The table below collects the elastic constant C33 and elastic constant C12 for 12 crystals of space group P3m1 that contain oxygen, computed with MACE-MPA-0 in MACE 0.3.16.

| crystal | C33 (GPa) | C12 (GPa) |
|---|---|---|
| MgCo2O3 | 188.26 | 123 |
| ZrNbSnO6 | 185.15 | 82 |
| LiYSO | 192.16 | 79 |
| MgZnHgO3 | 192.52 | 68 |
| LaAgTeO | 91.16 | 65 |
| LiYSeO | 204.33 | 69 |
| LiYTeO | 113.21 | 67 |
| ZnCuO2 | 172.09 | 124 |
| AlInCu2O4 | 155.32 | 99 |
| La2Lu2Y2O9 | 162.65 | 146 |
| CaTiSeO2 | 186.40 | 90 |
| MgCd2CoO4 | 174.79 | 79 |

As for elastic constant C12 and elastic constant C33, I can't see a clear link between them in these numbers.